### Results for crystals that contain selenium: density and band gap

The table below lists the density and band gap of 13 crystals that contain selenium, calculated with WC in GPAW.

| crystal | structure | density (g/cm³) | band gap (eV) |
|---|---|---|---|
| Be3CdSe3S | R3m | 4.5 | 2.530 |
| MgSe | zinc blende | 3.3 | 2.505 |
| LiInSe2 | I-42d | 4.5 | 1.568 |
| Zn2SeS | P-4m2 | 4.8 | 1.524 |
| Mg2ZnCdSeS3 | Amm2 | 3.6 | 1.494 |
| Li2AgPSe4 | I-42m | 4.3 | 1.175 |
| GaCu2BSe4 | I-4 | 5.7 | 0.861 |
| GaInCdSe4 | P222 | 5.4 | 0.822 |
| NaGaSe2 | R-3m | 4.8 | 0.489 |
| CdSe | zinc blende | 5.7 | 0.452 |
| Zn2Hg2SeS3 | P3m1 | 6.4 | 0.000 |
| Te3Se5 | Pm-3m | 6.4 | 0.000 |
| TlBiSe2 | R-3m | 8.3 | 0.000 |

MgSe shows the lowest density (3.3 g/cm³), and TlBiSe2 the highest (8.3 g/cm³). As a rule, though not without exceptions, a higher density goes together with a smaller band gap in this table. One departure from the trend: Be3CdSe3S has a higher density than Mg2ZnCdSeS3 (4.5 g/cm³ versus 3.6 g/cm³), while its band gap is larger (2.530 eV versus 1.494 eV). One should expect WC band gaps to come out smaller than measured band gaps.